Crystals that contain iron, with calculated net spin moments per atom

Calculations with LDA in SIESTA 5.4.2 gave the net spin moments per atom of the 7 crystals that contain iron listed here. The geometries used here came from an earlier relaxation with PBEsol. Mean atomic masses were taken from the composition given by each formula and were not part of the calculated results.

```
crystal,mean atomic mass (u),net moment per atom (μB)
Fe2CoPt (Cmcm),91.4,1.8
MnFeW4B4 (P4/m),88.9,0.3
MnFe3NiPd (Pm),64.6,1.5
Fe2Ni3 (C2/m),57.6,1.4
Fe2CoNi (Pmmm),57.3,1.7
Fe3Co (Pmma),56.6,2.3
Fe3NiB4 (Imm2),33.7,0.4
```

Of the crystals listed, Fe3Co had the largest net spin moment per atom, 2.3 μB, and MnFeW4B4 had the smallest net spin moment per atom, 0.3 μB. Between the mean atomic mass and the net spin moment per atom, the table revealed no consistent tendency. A mean net spin moment per atom of 1.9 μB was found for the 3 crystals that contain cobalt, compared with 0.9 μB for the remainder. The mean atomic mass was almost equal for Fe2Ni3 (57.6 u) and Fe3Co (56.6 u), whereas the net spin moment per atom was distinctly different (1.4 μB and 2.3 μB).